Calculated degree of spin polarisation near the Fermi level, longitudinal speed of sound and net spin moment per atom for crystals with the Heusler structure

Each row is one of 9 crystals with the Heusler structure. The columns hold the degree of spin polarisation near the Fermi level, longitudinal speed of sound and net spin moment per atom. We calculated them in the unnamed plane-wave code with r2SCAN.

| crystal | degree of spin polarisation (%) | longitudinal speed of sound (km/s) | net moment per atom (μB) |
|---|---|---|---|
| AlFeCo2 | 32.32 | 7.0 | 1.3 |
| VRuGe2 | 17.47 | 4.7 | 0.7 |
| FeCo2Pb | 80.75 | 4.6 | 1.5 |
| Ti2VPt | 67.85 | 5.3 | 0.2 |
| TiAl2Pt | 81.25 | 5.5 | 0.6 |
| Al2CoPt | 40.49 | 5.6 | 0.3 |
| MnCo2Si | 99.17 | 7.3 | 1.2 |
| FeRu2Sn | 19.44 | 5.8 | 1.1 |
| InFeCo2 | 49.22 | 5.4 | 1.4 |

In this table, the longitudinal speed of sound and the degree of spin polarisation near the Fermi level show no clear relation. TiAl2Pt (5.5 km/s) and Al2CoPt (5.6 km/s) are nearly level in the longitudinal speed of sound. In the degree of spin polarisation near the Fermi level they are clearly apart, at 81.25 % and 40.49 %.